**Table of calculated work function and mean nearest-neighbour distance for films that contain aluminium**

For 9 films that contain aluminium, the work function and mean nearest-neighbour distance were calculated with PBEsol using GPAW. The results are collected in the following table.

| crystal | crystal structure | film | work function (eV) | mean nearest-neighbour distance (Å) |
|---|---|---|---|---|
| SrAlGa(11-20) | P-6m2 | 10.9 Å | 3.72 | 2.83 |
| AlInCu(110) | Fmmm | 8.8 Å | 4.03 | 2.52 |
| ScAlAg2(110) | Heusler | 6.9 Å | 4.05 | 2.77 |
| Al2In(11-20) | CdI2 type | 4.5 Å | 4.24 | 2.91 |
| Al4CuRu(101) | P4/mmm | 13.4 Å | 4.33 | 2.47 |
| AlMoB(001) | Cmcm | 9.3 Å | 4.41 | 2.14 |
| AlGaCu(110) | half-Heusler | 6.1 Å | 4.54 | 2.49 |
| TiAlCoRh(110) | P4mm | 6.4 Å | 4.74 | 2.48 |
| AlB2(11-20) | P6/mmm | 10.5 Å | 4.75 | 1.91 |

The largest mean nearest-neighbour distance in the table belongs to Al2In(11-20) (2.91 Å), the smallest to AlB2(11-20) (1.91 Å). As a rule, the crystals whose work function is larger are those whose mean nearest-neighbour distance is smaller. The tendency is not without exceptions. The tendency does not hold for Al2In(11-20) and AlInCu(110): with 4.24 eV the work function of Al2In(11-20) is larger than the 4.03 eV of AlInCu(110), while the mean nearest-neighbour distance of Al2In(11-20), 2.91 Å, is larger than that of AlInCu(110), 2.52 Å.